Calculated mean nearest-neighbour distance and band gap for crystals that contain potassium

This table collects calculated mean nearest-neighbour distance and band gap for 12 crystals that contain potassium. The calculations used LDA and were carried out in GPAW. With LDA, calculated band gaps usually fall below the measured ones.

<table>
<tr><th>crystal</th><th>structure</th><th>mean nearest-neighbour distance (Å)</th><th>band gap (eV)</th></tr>
<tr><td>KBi2</td><td>cubic Laves</td><td>3.468</td><td>0.000</td></tr>
<tr><td>KPbSb</td><td>P4/nmm</td><td>3.238</td><td>0.000</td></tr>
<tr><td>K2WCl6</td><td>Fm-3m</td><td>2.550</td><td>0.000</td></tr>
<tr><td>KSc3VP4</td><td>P-43m</td><td>2.457</td><td>0.000</td></tr>
<tr><td>KLaZr2O6</td><td>P4/mmm</td><td>2.190</td><td>3.055</td></tr>
<tr><td>KNbO3</td><td>cubic perovskite</td><td>2.132</td><td>1.555</td></tr>
<tr><td>KLaNb2O6</td><td>I-42m</td><td>2.120</td><td>0.000</td></tr>
<tr><td>KLaTi2O6</td><td>P4/mmm</td><td>2.073</td><td>1.866</td></tr>
<tr><td>K2WPbF12</td><td>Cmmm</td><td>2.005</td><td>2.363</td></tr>
<tr><td>K2WSnF12</td><td>Cmmm</td><td>1.961</td><td>2.212</td></tr>
<tr><td>K2GaBO4</td><td>F-43m</td><td>1.921</td><td>3.190</td></tr>
<tr><td>K2WGeF12</td><td>Cmmm</td><td>1.895</td><td>1.797</td></tr>
</table>

Replacing one element by the next heavier one in its group raises the band gap at every step: K2WGeF12 1.797 eV, K2WSnF12 2.212 eV, K2WPbF12 2.363 eV. Crystals with a larger band gap tend to have a smaller mean nearest-neighbour distance, though not without exception. The tendency does not hold for KLaZr2O6 and K2WGeF12. Although KLaZr2O6 has a larger band gap (3.055 eV against 1.797 eV), its mean nearest-neighbour distance is larger (2.190 Å against 1.895 Å).